This table gives computed outward shift of the neighbours and maximum shift of a host atom for 14 nitrogen vacancies. The calculations used SevenNet-0 as implemented in SevenNet.

```
crystal     crystal structure                                                                                        defect  mean outward shift of neighbours (Å)  max. shift of a host atom (Å)
Si2Ge3SnN8                 Pm                                                     N vacancy (site 1 of 8), cell of 27 atoms                                 -0.15                           0.35
ZrTiN2                 P4/mmm  N vacancy (next to 4 Ti and 2 Zr), +1.5% biaxial strain in the (001) plane, cell of 31 atoms                                  0.04                           0.10
Sc3AlN4                  Cmmm                                           N vacancy (next to 1 Al and 5 Sc), cell of 31 atoms                                  0.12                           0.25
Al2B3PN4                   Cm                                                     N vacancy (next to 2 B), cell of 29 atoms                                  0.25                           0.37
Si2GeSn3N8                 Pm                                                     N vacancy (site 1 of 8), cell of 27 atoms                                  0.04                           0.31
Al5GaN6                  P31m                                                     N vacancy (site 3 of 3), cell of 35 atoms                                 -0.05                           0.31
Ti2N                 P4_2/mnm                                                                   N vacancy, cell of 23 atoms                                  0.01                           0.03
Ti2AlN               P6_3/mmc                                                                   N vacancy, cell of 31 atoms                                  0.04                           0.05
Si2GeN4                    Pm                                                     N vacancy (site 1 of 8), cell of 27 atoms                                 -0.09                           0.41
Zr2N                 P4_2/mnm                                                                   N vacancy, cell of 23 atoms                                  0.08                           0.28
YScN2                    C2/m                                            N vacancy (next to 3 Sc and 3 Y), cell of 23 atoms                                  0.11                           0.16
ScN                 rock salt                                                                   N vacancy, cell of 31 atoms                                  0.13                           0.13
ScAlN2                   Pmmm  N vacancy (next to 2 Al and 4 Sc), +1.6% biaxial strain in the (100) plane, cell of 63 atoms                                  0.13                           0.26
Ga3InN4                  P3m1                                                     N vacancy (site 1 of 4), cell of 31 atoms                                 -0.10                           0.15
```

Among these crystals, the outward shift of the neighbours is largest for the N vacancy in Al2B3PN4 (0.25 Å). It is smallest for the N vacancy in Si2Ge3SnN8 (-0.15 Å). No systematic dependence of the maximum shift of a host atom on the outward shift of the neighbours appears in these data. The mean outward shift of the neighbours is -0.07 Å over the 3 crystals that contain germanium. It is 0.07 Å over the remaining crystals.